### Results for films with (11-20) faces: ionisation energy and band gap

The table below lists the ionisation energy and band gap of 13 films with (11-20) faces. All values were calculated with HSE06@PBE in GPAW. The crystal structures used here were relaxed beforehand with PBE.

```
crystal         crystal structure    film  ionisation energy (eV)  band gap (eV)
Ba2SO(11-20)                 P3m1   9.2 Å                   4.645          3.076
Al2O3(11-20)                 R-3c   4.8 Å                   8.040          4.657
GaAs(11-20)              wurtzite   8.1 Å                   5.530          1.959
Al2GaP3(11-20)               P3m1   7.8 Å                   6.113          2.104
BN(11-20)                wurtzite  12.8 Å                   7.551          5.454
MgPbSeS(11-20)                R3m   8.1 Å                   5.696          2.610
PbSb2O6(11-20)              P-31m   8.1 Å                   8.177          3.499
ZnTe(11-20)              wurtzite   6.5 Å                   5.987          2.771
Mg2AsI(11-20)                 R3m   4.5 Å                   5.712          2.578
GaInN2(11-20)                 R3m   5.1 Å                   5.955          1.412
GaAlN2(11-20)                P3m1   6.3 Å                   6.731          3.410
CsMgCl3(11-20)           P6_3/mmc   7.4 Å                   7.796          6.017
BaCaF4(11-20)                R-3m   8.4 Å                   8.275          7.498
```

The largest band gap in the table belongs to BaCaF4(11-20) (7.498 eV), and the smallest to GaInN2(11-20) (1.412 eV). In this table, a higher ionisation energy mostly goes along with a larger band gap. One exception is Al2GaP3(11-20) compared with Ba2SO(11-20): its ionisation energy is higher, 6.113 eV against 4.645 eV, but its band gap of 2.104 eV is smaller than the 3.076 eV of Ba2SO(11-20). Taken together, the 4 crystals in the table that contain gallium have a mean band gap of 2.221 eV. For the other crystals, the mean is 4.240 eV.